# Computed effective electron mass and minimum direct gap of crystals that contain strontium

For 6 crystals that contain strontium, the effective electron mass and minimum direct gap listed in the table are results of calculations carried out with CP2K at the rev-vdW-DF2 level. The structures had been optimised beforehand with r2SCAN, a different method from that of the present calculations. The mean atomic mass given in the table is not a calculated result but follows directly from the chemical formula.

| crystal | electron mass (mₑ) | minimum direct gap (eV) | mean atomic mass (u) |
|---|---|---|---|
| BaSrHf2O6 (P4/mmm) | 0.46 | 4.0 | 67.8 |
| Sr2Ca2As2O (Cmm2) | 0.27 | 1.3 | 60.2 |
| Sr3Zr2HfO9 (P4/mmm) | 0.49 | 3.7 | 51.2 |
| Sr2AlBiO6 (Fm-3m) | 0.18 | 0.5 | 50.7 |
| Sr2TaAlO6 (P4/mmm) | 0.43 | 1.8 | 47.9 |
| Sr2ZrTiO6 (I4/m) | 0.73 | 2.6 | 41.0 |

- At one end of the range of effective electron masses stands Sr2ZrTiO6 with 0.73 mₑ, at the other Sr2AlBiO6 with 0.18 mₑ.
- The data suggest that the minimum direct gap is generally larger in crystals whose effective electron mass is larger.
- One pair that goes against it is Sr2ZrTiO6 and BaSrHf2O6. Although Sr2ZrTiO6 has the larger effective electron mass, 0.73 mₑ compared with 0.46 mₑ, its minimum direct gap of 2.6 eV is smaller than the 4.0 eV of BaSrHf2O6.